We calculated the elastic constant C33, density, Young's modulus and volume per atom of 17 crystals of three elements with PET-OMAD-S+D3(BJ) in UPET 0.3.1, and the table collects the results.

```
crystal          C33 (GPa)  density (g/cm³)  Young's modulus (GPa)  volume per atom (Å³)
AlGa2N3 (I-4m2)     272.13            5.299                  264.3                  10.9
Si5SnC6 (P3m1)      494.20            4.158                  356.2                  11.0
Ga4InN5 (I-4m2)     245.86            6.458                  218.4                  11.9
Ga5In3N8 (P3m1)     329.14            6.598                  188.1                  12.7
In2AsP (P3m1)       118.19            5.360                   71.0                  26.0
TiSiC2 (P6_3mc)     293.99            3.645                  199.5                  11.4
Al5InP6 (P3m1)      157.49            2.913                  102.7                  20.7
Si7SnC8 (R3m)       501.99            3.953                  365.4                  10.8
AlIn2Sb3 (P3m1)      88.39            5.457                   57.9                  31.5
Al2AsP (R3m)        146.91            3.150                   99.2                  21.1
Hf3Ge3N8 (P-6)      287.22            7.189                   95.2                  14.3
Al3SbP2 (P3m1)      146.49            3.274                   85.6                  22.4
MgGeN2 (I-42d)      171.70            4.494                  196.8                  11.5
SiSnC2 (P3m1)       405.09            5.527                  267.6                  12.8
W4TeS7 (P3m1)        99.77            8.719                  129.1                  17.3
Ga5As4P (R3m)       142.71            5.250                   99.4                  21.5
Si5GeC6 (P3m1)      515.93            3.789                  405.0                  10.4
```

Comparing any two crystals, the one with the higher elastic constant C33 usually has the smaller volume per atom. For SiSnC2 and AlGa2N3, the elastic constant C33 is 405.09 GPa and 272.13 GPa, and the volume per atom is 12.8 Å³ and 10.9 Å³. Here the crystal with the higher elastic constant C33 has the larger volume per atom, against the tendency. A mean elastic constant C33 of 442.24 GPa holds for the 5 crystals that contain carbon, against 183.83 GPa for the rest.